**A comparison of formation energy and mean nearest-neighbour distance in crystals that contain potassium**

Listed below are the formation energy and mean nearest-neighbour distance of 8 crystals that contain potassium, as obtained from calculations at the PBE+D3(BJ) level with SIESTA.

```
crystal       structure  formation energy (eV/atom)  mean nearest-neighbour distance (Å)
RbK5Cl6            C2/m                       -2.29                                 3.12
K4I3F             Pm-3m                       -1.99                                 3.40
KAgGeS3            P2_1                       -0.69                                 2.43
KBa2Na3Sn2O8         P1                       -1.93                                 2.26
RbK5I6             C2/m                       -1.92                                 3.48
K4AgAuP2           C2/m                       -0.45                                 2.86
K4IF3             Pm-3m                       -2.39                                 3.05
KAgGeF6           F-43m                       -2.25                                 2.05
```

For the crystals listed, formation energy and mean nearest-neighbour distance appear to be unrelated, at least in any clear way. For KBa2Na3Sn2O8 the formation energy is -1.93 eV/atom, for RbK5I6 it is -1.92 eV/atom, practically the same. Their mean nearest-neighbour distance, however, is 2.26 Å and 3.48 Å respectively. Averaged over the 3 crystals that contain silver, the formation energy is -1.13 eV/atom. The remaining crystals average -2.10 eV/atom.